Calculated band gap, volume per atom and estimated Vickers hardness of crystals that contain aluminium

Here you find 8 crystals that contain aluminium with their band gap, volume per atom and estimated Vickers hardness, all calculated with r2SCAN using the unnamed code.

<table>
<tr><th>crystal</th><th>structure</th><th>band gap (eV)</th><th>volume per atom (Å³)</th><th>estimated Vickers hardness (GPa)</th></tr>
<tr><td>Al2Ga3InN6</td><td>P31m</td><td>2.564</td><td>11.63</td><td>16</td></tr>
<tr><td>AlGaInN3</td><td>Cm</td><td>1.677</td><td>12.27</td><td>14</td></tr>
<tr><td>Al2AsP</td><td>Pmn2_1</td><td>1.737</td><td>21.68</td><td>7</td></tr>
<tr><td>AlGa4InAs3P3</td><td>P1</td><td>1.393</td><td>22.37</td><td>7</td></tr>
<tr><td>Al2SbAs</td><td>P-4m2</td><td>1.079</td><td>26.05</td><td>6</td></tr>
<tr><td>AlGa2In3As6</td><td>C222</td><td>0.602</td><td>25.51</td><td>5</td></tr>
<tr><td>AlGa2Sb3</td><td>I-4m2</td><td>0.782</td><td>29.05</td><td>5</td></tr>
<tr><td>AlGa3In2Sb6</td><td>P3m1</td><td>0.000</td><td>31.08</td><td>4</td></tr>
</table>

The highest estimated Vickers hardness in the table belongs to Al2Ga3InN6 (16 GPa), the lowest to AlGa3In2Sb6 (4 GPa). As a rule, where the band gap is larger, the estimated Vickers hardness is higher too. Among the exceptions I count Al2AsP and AlGaInN3. Here the crystal with the larger band gap, Al2AsP (1.737 eV against 1.677 eV), has the lower estimated Vickers hardness (7 GPa against 14 GPa).